For 16 point defects in crystals that contain barium, the table gives the substitution energy and density of states near the Fermi level. These are calculated values, obtained with PBE in Quantum ESPRESSO.

\begin{tabular}{lrrrr}
\hline
crystal & crystal structure & defect & substitution energy (eV) & DOS within 0.4 eV of the Fermi level (states/eV per atom) \\
\hline
BaGa2H2 & P-3m1 & O-doped, cell of 30 atoms & -2.865 & 0.10 \\
BaYCu2O5 & P4/mmm & Li-doped, cell of 36 atoms & -1.778 & 0.44 \\
Ba2LaTaCu2O8 & P4/mmm & F-doped, cell of 28 atoms & -0.945 & 0.09 \\
Ba2FeMoO6 & Fm-3m & W-doped, cell of 40 atoms & -0.733 & 0.22 \\
Ba2TiNbO6 & P4/mmm & La-doped, cell of 30 atoms & -0.426 & 0.25 \\
BaCaNb2O6 & P4mm & Sr-doped, cell of 40 atoms & -0.418 & 0.27 \\
BaMg2Al2 & Cm & Hg-doped, cell of 30 atoms & -0.403 & 0.58 \\
Ba5Al5Pb & P-6m2 & La-doped, cell of 33 atoms & -0.231 & 0.46 \\
BaHg & CsCl type & Zn-doped, cell of 32 atoms & 0.753 & 0.80 \\
Ba2TaSnO6 & P4/mmm & Sb-doped, cell of 40 atoms & 1.006 & 0.08 \\
BaGaCuP2 & I-4m2 & Ge-doped, cell of 25 atoms & 1.103 & 0.19 \\
BaSi2 & CdI2 type & K-doped, cell of 27 atoms & 1.242 & 0.33 \\
BaTi2As2O & P4/mmm & N-doped, cell of 24 atoms & 2.240 & 0.59 \\
BaPtSi & P2\_13 & Fe-doped, cell of 24 atoms & 2.826 & 0.40 \\
Ba2ZrNbO6 & Fm-3m & Sb-doped, cell of 40 atoms & 4.633 & 0.14 \\
Ba2HfTaO6 & P4/mmm & Cl-doped, cell of 30 atoms & 4.867 & 0.20 \\
\hline
\end{tabular}

Of all entries, Zn-doped BaHg has the highest density of states near the Fermi level (0.80 states/eV per atom) and Sb-doped Ba2TaSnO6 has the lowest density of states near the Fermi level (0.08 states/eV per atom). Within this table, the substitution energy and the density of states near the Fermi level look unrelated. The 3 crystals that contain tantalum have a mean density of states near the Fermi level of 0.12 states/eV per atom. The others average 0.37 states/eV per atom.